## Calculated band gap, effective hole mass and density of crystals of space group P6_3mc that contain nitrogen

Calculated values of band gap, effective hole mass and density are tabulated for 8 crystals of space group P6_3mc that contain nitrogen. The method is PBE and the program VASP.

<table>
<tr><th>crystal</th><th>band gap (eV)</th><th>hole mass (mₑ)</th><th>density (g/cm³)</th></tr>
<tr><td>In2BN3</td><td>0.304</td><td>0.1</td><td>6.15</td></tr>
<tr><td>Ga2InN3</td><td>0.453</td><td>0.2</td><td>6.23</td></tr>
<tr><td>AlGa2N3</td><td>2.324</td><td>0.6</td><td>5.07</td></tr>
<tr><td>Al3GaPN3</td><td>1.121</td><td>0.6</td><td>3.56</td></tr>
<tr><td>ScGa2N3</td><td>2.083</td><td>0.6</td><td>4.92</td></tr>
<tr><td>Al2GaN3</td><td>3.037</td><td>0.8</td><td>4.17</td></tr>
<tr><td>Al2BN3</td><td>4.322</td><td>0.9</td><td>3.23</td></tr>
<tr><td>Sc2BN3</td><td>2.057</td><td>2.9</td><td>3.29</td></tr>
</table>

There is a general tendency for the effective hole mass to increase with the band gap. AlGa2N3 and Sc2BN3 go against this: AlGa2N3 has the larger band gap (2.324 eV against 2.057 eV), yet its effective hole mass is smaller (0.6 mₑ against 2.9 mₑ). A similar band gap need not mean a similar effective hole mass: ScGa2N3 and Sc2BN3 have band gaps of 2.083 eV and 2.057 eV but effective hole masses of 0.6 mₑ and 2.9 mₑ.